For 20 tin-doped crystals, I calculated distance to the site's neighbours, change in volume per atom and substitution energy with r2SCAN in the unnamed code, and the table collects them.

```
crystal     crystal structure                      defect  mean distance to neighbours (Å)  change in volume (%)  substitution energy (eV)
AlIn5Sb2P4               P3m1  Sn-doped, cell of 36 atoms                             2.73                -0.450                      0.61
AlIn4Sb2P3                R3m  Sn-doped, cell of 30 atoms                             2.67                -0.067                      1.27
LaAlO3                   Imma  Sn-doped, cell of 40 atoms                             2.01                 3.168                      7.59
Cu3BiSe4                I-42m  Sn-doped, cell of 32 atoms                             2.60                -1.130                     -0.89
KNa2AsO4                I-42m  Sn-doped, cell of 32 atoms                             1.95                 3.348                      3.71
GaTe                rock salt  Sn-doped, cell of 54 atoms                             3.04                 1.000                      0.27
SiB3                     Imma  Sn-doped, cell of 32 atoms                             2.18                 2.549                      1.06
InPd3                  I4/mmm  Sn-doped, cell of 32 atoms                             2.83                 0.011                     -0.04
Al5Cu3Ru2              P4/mmm  Sn-doped, cell of 40 atoms                             2.81                 1.329                      1.47
YGaO3                    Pnma  Sn-doped, cell of 40 atoms                             2.12                 3.465                      3.65
Ga3SbAs2                 P3m1  Sn-doped, cell of 24 atoms                             2.58                -0.439                      0.75
PbTiO3                   P4mm  Sn-doped, cell of 40 atoms                             2.61                 0.451                      0.35
MnBi2Se4                 C2/m  Sn-doped, cell of 28 atoms                             3.14                -1.063                      0.23
TiAlCu2               Heusler  Sn-doped, cell of 32 atoms                             2.69                 1.551                      0.99
GaInAs2                   R3m  Sn-doped, cell of 28 atoms                             2.70                 2.576                      1.19
TiSi                     Pnma  Sn-doped, cell of 32 atoms                             2.70                 2.306                      1.98
LaGa2PtIr                Cmme  Sn-doped, cell of 30 atoms                             2.62                 1.433                      0.67
MgZn3Cd2O6                 Cm  Sn-doped, cell of 36 atoms                             2.10                 0.111                      0.16
AlInB2P4                 Amm2  Sn-doped, cell of 32 atoms                             2.48                 1.491                      2.49
Na3SbSeS3                 R3m  Sn-doped, cell of 32 atoms                             2.43                -0.981                      0.47
```

By and large, the substitution energy is higher for crystals whose change in volume per atom is larger. Against the tendency, Sn-doped GaTe and Sn-doped Ga3SbAs2 stand the other way round in substitution energy: Sn-doped GaTe has the larger change in volume per atom (1.000 % vs. -0.439 %), but a substitution energy of 0.27 eV, which is lower than 0.75 eV. The highest substitution energy in the table belongs to Sn-doped LaAlO3 at 7.59 eV, and the lowest to Sn-doped Cu3BiSe4 at -0.89 eV.